**Films with (100) faces and their minimum direct gap and ionisation energy**

The following table gives the minimum direct gap and ionisation energy for 16 films with (100) faces. Every entry is the result of a revPBE calculation performed with SIESTA. The geometries come from an earlier relaxation with PBEsol.

```
crystal          crystal structure    film  minimum direct gap (eV)  ionisation energy (eV)
MgGeO3(100)                   C2/m  18.5 Å                      3.1                   7.650
HfSiO4(100)                 P4/nbm   7.5 Å                      4.1                   7.292
ZrO2(100)                   P2_1/c  10.1 Å                      3.5                   6.913
Ga2O3(100)                    C2/m  11.9 Å                      2.3                   6.859
InHO2(100)                  Pmn2_1   8.2 Å                      1.6                   5.975
HfO2(100)                 P4_2/nmc   3.6 Å                      4.1                   5.850
BaScIO2(100)                  Cmcm   6.0 Å                      2.7                   5.588
ZrTiO4(100)                   C2/m  15.2 Å                      2.1                   5.521
Sr2HfSnO6(100)                I4/m   8.5 Å                      2.6                   5.519
Pb4TeSe3(100)                 C2/m  21.4 Å                      0.7                   4.906
ZnBeGeSnP4(100)                I-4  13.5 Å                      0.3                   4.750
Si2GeC(100)                 Pmn2_1  10.1 Å                      0.7                   4.682
NaLiAsPN4(100)                 I-4  12.4 Å                      1.2                   4.199
In5Bi2P3(100)                I-4m2   4.4 Å                      0.8                   4.110
Sc3AlIn2N6(100)               C2/m  14.3 Å                      0.5                   3.551
TiWO4(100)                    Imm2   8.0 Å                      0.4                   3.140
```

On the whole, crystals with a higher ionisation energy also have a larger minimum direct gap, although the rule is not without exceptions. A counterexample: InHO2(100) (ionisation energy 5.975 eV, minimum direct gap 1.6 eV) and Sr2HfSnO6(100) (ionisation energy 5.519 eV, minimum direct gap 2.6 eV). The ionisation energy of InHO2(100) is higher, yet its minimum direct gap is smaller. If I take only the 3 crystals that contain hafnium, the mean minimum direct gap comes to 3.6 eV. The remaining crystals give a mean of 1.5 eV.